### Density of states near the Fermi level, mean nearest-neighbour distance and formation energy computed for a set of crystals of space group R-3m

We report the density of states near the Fermi level, mean nearest-neighbour distance and formation energy of 12 crystals of space group R-3m. All values were computed with PBEsol in VASP.

```
crystal     DOS within 0.2 eV of the Fermi level (states/eV per atom)  mean nearest-neighbour distance (Å)  formation energy (eV/atom)
Hf4TiC5                                                           0.1                                 2.27                      -0.984
Hf4TaC5                                                           0.2                                 2.27                      -0.982
SrZrSb2                                                           0.2                                 3.01                      -0.832
Ti2SiC                                                            0.5                                 2.25                      -0.799
Pb2SO                                                             0.0                                 2.70                      -0.731
FePtSi4                                                           0.4                                 2.31                      -0.496
Cd5TeSe2S2                                                        0.2                                 2.78                      -0.437
CoIrSi2Ge2                                                        0.4                                 2.36                      -0.347
InAuSe2                                                           0.5                                 2.76                      -0.219
Zr2VMn4W                                                          0.6                                 2.59                      -0.090
NiMo                                                              1.2                                 2.64                       0.195
Ru2N                                                              1.0                                 2.12                       0.429
```

NiMo has the highest density of states near the Fermi level in the table, at 1.2 states/eV per atom. Pb2SO has the lowest, at 0.0 states/eV per atom. In most cases, the crystals with a higher formation energy also have a higher density of states near the Fermi level. Compare Pb2SO with Hf4TaC5. The formation energy is higher for Pb2SO (-0.731 eV/atom against -0.982 eV/atom). The density of states near the Fermi level is lower for Pb2SO (0.0 states/eV per atom against 0.2 states/eV per atom).